# Mean nearest-neighbour distance and surface energy of films with (11-20) faces that contain antimony

Using UPET with PET-MAD-S 1.6+D3(BJ), we obtained the mean nearest-neighbour distance and surface energy of 11 films with (11-20) faces that contain antimony, listed in the table below.

\begin{tabular}{lrrrr}
\hline
crystal & crystal structure & film & mean nearest-neighbour distance (Å) & surface energy (J/m²) \\
\hline
Al4SbAs3(11-20) & R3m & 8.3 Å & 2.4548 & 0.865 \\
AlGaSbP(11-20) & R3m & 6.2 Å & 2.4126 & 0.839 \\
Al2SbP(11-20) & R3m & 6.2 Å & 2.4155 & 0.829 \\
Ga3SbAsP(11-20) & P3m1 & 8.2 Å & 2.4183 & 0.734 \\
InAlSb2(11-20) & R3m & 6.8 Å & 2.6864 & 0.666 \\
AlGa2SbP2(11-20) & P3m1 & 4.1 Å & 2.3526 & 0.659 \\
Ga2InSbAs2(11-20) & P3m1 & 6.4 Å & 2.5182 & 0.641 \\
AlIn4Sb2P3(11-20) & R3m & 4.3 Å & 2.5032 & 0.603 \\
GaInSbAs(11-20) & R3m & 4.4 Å & 2.5111 & 0.582 \\
In3SbAsP(11-20) & P3m1 & 4.4 Å & 2.5844 & 0.557 \\
Na6BiSb(11-20) & P-6m2 & 10.7 Å & 3.0615 & 0.501 \\
\hline
\end{tabular}

The table shows a tendency for the surface energy to drop as the mean nearest-neighbour distance rises. Al4SbAs3(11-20) and AlGa2SbP2(11-20) go against this tendency. Al4SbAs3(11-20) has the larger mean nearest-neighbour distance (2.4548 Å against 2.3526 Å), yet its surface energy, 0.865 J/m², is higher than that of AlGa2SbP2(11-20), 0.659 J/m². Crystals that contain aluminium (6 in the table) reach a mean surface energy of 0.744 J/m², compared with 0.603 J/m² for the rest.